# Elastic constant C12, Young's modulus, volume per atom and maximum zone-centre phonon frequency without LO shift for a set of crystals that contain tellurium

We calculated the elastic constant C12, Young's modulus, volume per atom and maximum zone-centre phonon frequency without LO shift of 9 crystals that contain tellurium with PET-MAD-S 1.6. The calculations used UPET. The table gives the results. Calculations of this kind cannot confirm that each crystal can be made. Some of them exist only on paper.

| crystal | C12 (GPa) | Young's modulus (GPa) | volume per atom (Å³) | max. phonon at Γ, no LO shift (cm⁻¹) |
|---|---|---|---|---|
| AlInTeC (R3m) | 41 | 65.55 | 22.547 | 701.4 |
| ZnTe (wurtzite) | 33 | 61.62 | 28.521 | 180.1 |
| HgSnTeSe (P4/mmm) | 50 | 57.04 | 27.896 | 112.6 |
| ZnCdTeSe (P3m1) | 35 | 48.28 | 28.683 | 200.6 |
| CdTe (P3_121) | 27 | 44.16 | 31.373 | 159.0 |
| TlBiTeSe (R3m) | 17 | 40.34 | 32.961 | 126.3 |
| CsLaTe2 (R-3m) | 12 | 36.33 | 43.431 | 122.8 |
| Cd4HgTe5 (R3m) | 31 | 24.46 | 35.267 | 157.2 |
| RbAsTe2 (P4/mbm) | 14 | 19.68 | 36.751 | 181.1 |

For Young's modulus, AlInTeC stands at the top with 65.55 GPa. RbAsTe2 stands at the bottom with 19.68 GPa. The Young's modulus largely runs against the volume per atom. Crystals with a larger volume per atom mostly show a lower Young's modulus. An exception is ZnTe. Its volume per atom of 28.521 Å³ is larger than the 27.896 Å³ of HgSnTeSe. Its Young's modulus of 61.62 GPa is higher than the 57.04 GPa of HgSnTeSe.